Density and volume per atom for a set of crystals of space group P4/mmm

Below you will find 10 crystals of space group P4/mmm, together with their density and volume per atom. These numbers were calculated using VASP 6.6.1 and rev-vdW-DF2. Bear in mind that the mean atomic mass needs no calculation of this kind, since it comes straight from the formula.

```json
[
  {"crystal": "InNi2Au", "density (g/cm³)": 12.2, "mean atomic mass (u)": 107.3, "volume per atom (Å³)": 14.6},
  {"crystal": "ZrTaC2", "density (g/cm³)": 10.3, "mean atomic mass (u)": 74.0, "volume per atom (Å³)": 11.9},
  {"crystal": "Zr2CN", "density (g/cm³)": 6.9, "mean atomic mass (u)": 52.1, "volume per atom (Å³)": 12.5},
  {"crystal": "CuSn3O4", "density (g/cm³)": 6.4, "mean atomic mass (u)": 60.5, "volume per atom (Å³)": 15.7},
  {"crystal": "Ga2PN", "density (g/cm³)": 5.6, "mean atomic mass (u)": 46.1, "volume per atom (Å³)": 13.6},
  {"crystal": "Sc2ZnGa", "density (g/cm³)": 5.1, "mean atomic mass (u)": 56.3, "volume per atom (Å³)": 18.4},
  {"crystal": "ZnO", "density (g/cm³)": 4.7, "mean atomic mass (u)": 40.7, "volume per atom (Å³)": 14.4},
  {"crystal": "Sc2BiClO4", "density (g/cm³)": 4.7, "mean atomic mass (u)": 49.8, "volume per atom (Å³)": 17.8},
  {"crystal": "Ca2SnPBr3", "density (g/cm³)": 3.8, "mean atomic mass (u)": 67.1, "volume per atom (Å³)": 29.1},
  {"crystal": "Rb2CdCl2F2", "density (g/cm³)": 3.5, "mean atomic mass (u)": 56.0, "volume per atom (Å³)": 26.7}
]
```

- There is a tendency here: the higher the density, the smaller the volume per atom. It does not hold for every pair.
- Not every pair follows this. The volume per atom of InNi2Au (14.6 Å³) is larger than that of Zr2CN (12.5 Å³), even though InNi2Au has a higher density, 12.2 g/cm³ against 6.9 g/cm³.
- InNi2Au has more room per atom than Zr2CN, yet it is the denser of the two. Its atoms are heavier on average, at 107.3 u compared with 52.1 u, and since density is mean atomic mass divided by volume per atom, that is enough to account for it.
- Of the crystals in the table, Ca2SnPBr3 has the largest volume per atom, at 29.1 Å³, and ZrTaC2 has the smallest, at 11.9 Å³.